Crystals that contain ruthenium: density of states near the Fermi level, maximum zone-centre phonon frequency without LO shift, density and minimum optical phonon frequency

Calculated quantities: density of states near the Fermi level, maximum zone-centre phonon frequency without LO shift, density and minimum optical phonon frequency. Set: 6 crystals that contain ruthenium. Method: revPBE. Program: SIESTA 5.4.2.

```
crystal,structure,DOS within 0.2 eV of the Fermi level (states/eV per atom),"max. phonon at Γ, no LO shift (cm⁻¹)",density (g/cm³),min. optical phonon at Γ (cm⁻¹)
IrRu,P4/mmm,1.0,160,17.103,137
BaRu2Bi2,I4/mmm,0.4,188,9.144,52
Al2Ru,P-3m1,0.6,343,5.652,166
Ni3Pd2RuSi3,Amm2,0.5,387,8.241,96
ZnNiRu2,P4/mmm,1.4,245,10.118,118
RuMoN2,P-3m1,0.9,513,9.211,-126
```

In general, where the density of states near the Fermi level is higher, the density is higher too. Al2Ru and BaRu2Bi2 deviate from this tendency. Al2Ru has the higher density of states near the Fermi level of the two (0.6 states/eV per atom against 0.4 states/eV per atom), yet its density is lower than that of BaRu2Bi2 (5.652 g/cm³ against 9.144 g/cm³). The largest value of density is found for IrRu, the smallest for Al2Ru. The two values are 17.103 g/cm³ and 5.652 g/cm³. In the table below, imaginary phonon frequencies are listed as negative values. A structure with such modes is not dynamically stable as given.